Calculated work function and density of states near the Fermi level of films that contain tungsten

Here 11 films that contain tungsten are set side by side by their work function and density of states near the Fermi level. Every value was computed with LDA using SIESTA. The geometry of each crystal came from an earlier relaxation with PBEsol, a method other than the one used for the values here.

```
crystal       crystal structure    film  work function (eV)  DOS within 0.2 eV of the Fermi level (states/eV per atom)
W4Mo(100)                  C2/m   6.4 Å                4.16                                                       1.00
WMo2(001)                  Fmmm  13.3 Å                4.50                                                       0.78
NbWC(11-20)                P3m1   7.7 Å                3.69                                                       0.75
W2B(101)                 I4/mcm   5.4 Å                4.26                                                       0.74
W3Si5Ge(010)               Fmm2   6.8 Å                4.49                                                       0.68
WMo5(100)                  P2/m  10.8 Å                3.83                                                       0.61
NbWSi4(100)                C2/m   8.0 Å                4.33                                                       0.58
W2Si3Ge(010)               Amm2   9.1 Å                4.51                                                       0.53
NbWO4(010)                 Cmmm  10.5 Å                4.90                                                       0.48
WSiC2(11-20)               P3m1   9.3 Å                4.75                                                       0.35
W2MoSi6(100)               C2/m  11.8 Å                4.85                                                       0.33
```

NbWC(11-20) has the smallest work function in the table (3.69 eV), and NbWO4(010) the largest (4.90 eV). Broadly speaking, a larger work function goes hand in hand with a lower density of states near the Fermi level in this table. The comparison between WMo2(001) and WMo5(100) breaks the pattern. The work function is 4.50 eV for WMo2(001) and 3.83 eV for WMo5(100), but the density of states near the Fermi level of WMo2(001), 0.78 states/eV per atom, is higher than the 0.61 states/eV per atom found for WMo5(100). A mean work function of 4.59 eV for the 5 crystals that contain silicon stands against 4.22 eV for all the others.